# Calculated surface energy, mean nearest-neighbour distance, minimum direct gap and electron affinity of films with (11-20) faces that contain phosphorus

Listed below are 20 films with (11-20) faces that contain phosphorus with their surface energy, mean nearest-neighbour distance, minimum direct gap and electron affinity. All values were computed with PBE using VASP.

```
crystal            crystal structure    film  surface energy (J/m²)  mean nearest-neighbour distance (Å)  minimum direct gap (eV)  electron affinity (eV)
In3SbP2(11-20)                  P3m1   6.6 Å                  0.450                                2.616                      0.7                    4.39
In3As2P(11-20)                  P3m1   8.6 Å                  0.464                                2.609                      0.9                    4.09
In5As2P3(11-20)                  R3m   8.6 Å                  0.498                                2.586                      1.0                    4.07
In2AsP(11-20)                    R3m   8.6 Å                  0.486                                2.584                      1.0                    4.07
Mg2PBr(11-20)                    R3m   8.5 Å                  0.314                                2.479                      1.3                    4.03
Ga3SbAsP(11-20)                 P3m1   6.2 Å                  0.516                                2.462                      0.5                    4.64
Al4SbAs2P(11-20)                 R3m   8.2 Å                  0.601                                2.448                      1.2                    4.20
Ga2In2AsP3(11-20)                R3m  10.2 Å                  0.506                                2.442                      1.1                    4.10
Al2Ga3As4P(11-20)                R3m   6.0 Å                  0.687                                2.439                      0.5                    4.85
Al4SbAsP2(11-20)                 R3m  10.1 Å                  0.613                                2.425                      0.8                    4.52
Al5As4P(11-20)                   R3m   8.0 Å                  0.719                                2.425                      1.4                    4.23
GaInP2(11-20)                   P3m1   6.1 Å                  0.566                                2.407                      1.4                    4.39
AlGaSbP(11-20)                   R3m   4.2 Å                  0.384                                2.403                      1.8                    3.71
Al2InP3(11-20)                  P3m1   8.0 Å                  0.714                                2.382                      1.6                    4.13
Al5Sb2P3(11-20)                  R3m   4.1 Å                  0.478                                2.379                      1.9                    3.68
Al2Ga2AsP3(11-20)                R3m   5.9 Å                  0.806                                2.373                      0.5                    4.98
AlInP2(11-20)                    R3m   4.1 Å                  0.544                                2.365                      2.1                    3.66
Al4AsP3(11-20)                   R3m   7.9 Å                  0.815                                2.361                      1.5                    4.31
GaP(11-20)                  wurtzite   7.8 Å                  0.639                                2.342                      2.0                    3.80
InBPN(11-20)                     R3m   6.8 Å                  0.815                                1.761                      0.6                    4.37
```

GaInP2(11-20) and InBPN(11-20) have nearly the same electron affinity, 4.39 eV and 4.37 eV, but clearly different minimum direct gaps, 1.4 eV and 0.6 eV. Where the electron affinity is larger, the minimum direct gap is mostly smaller. The trend does not hold for GaInP2(11-20) against In3As2P(11-20). Although GaInP2(11-20) has a larger electron affinity, 4.39 eV compared with 4.09 eV, its minimum direct gap of 1.4 eV is larger than the 0.9 eV of In3As2P(11-20). A further exception is Al4AsP3(11-20), which has a larger electron affinity than In5As2P3(11-20) (4.31 eV against 4.07 eV), yet its minimum direct gap is larger: 1.5 eV against 1.0 eV.